Crystals that contain titanium: band gap and mean nearest-neighbour distance

The band gap and mean nearest-neighbour distance listed here for 9 crystals that contain titanium are calculated values (r2SCAN+rVV10, VASP 6.6.1). Unlike the other columns, the mean atomic mass is fixed by the formula alone.

```
crystal           structure  band gap (eV)  mean nearest-neighbour distance (Å)  mean atomic mass (u)
Ti3Ru                  Cmcm           0.00                                2.639                  61.2
TiSe2             CdI2 type           0.00                                2.552                  68.6
TiNbW2Se8              Pmm2           0.00                                2.542                  95.0
TiCoSb         half-Heusler           1.19                                2.530                  76.2
TiSnS4                P-3m1           0.69                                2.498                  49.1
TiNbCN                 P3m1           0.00                                2.163                  41.7
TiSnO3     cubic perovskite           1.26                                2.115                  42.9
SrTiO3     cubic perovskite           2.27                                2.114                  36.7
CdTiO3               Pna2_1           2.66                                2.006                  41.7
```

On the whole, the band gap is smaller for crystals whose mean nearest-neighbour distance is larger. The tendency fails for TiCoSb compared with TiNbCN. Its mean nearest-neighbour distance is larger (2.530 Å against 2.163 Å), but its band gap is larger (1.19 eV against 0.00 eV). If the table is split, the 3 crystals that contain oxygen come to a mean band gap of 2.06 eV, the rest to 0.31 eV.